Below are 7 single layers with their band gap and mean nearest-neighbour distance. The values come from calculations with vdW-DF-C09, run in SIESTA 5.4.2.

| crystal | band gap (eV) | mean nearest-neighbour distance (Å) |
|---|---|---|
| In4Se3S | 1.7 | 2.6269 |
| In2SbCl | 1.1 | 2.8878 |
| BiSbSe3 | 0.8 | 2.8780 |
| C | 0.0 | 1.4400 |
| VBrClO | 0.0 | 2.1220 |
| VBiC2 | 0.0 | 2.1034 |
| NbPtS4 | 0.0 | 2.4317 |

The largest value of the mean nearest-neighbour distance is 2.8878 Å, for In2SbCl. The smallest is 1.4400 Å, for C. Crystals with a larger band gap mostly have a larger mean nearest-neighbour distance. Compare In4Se3S and In2SbCl. In4Se3S has a larger band gap, 1.7 eV against 1.1 eV. Yet its mean nearest-neighbour distance is smaller, 2.6269 Å against 2.8878 Å.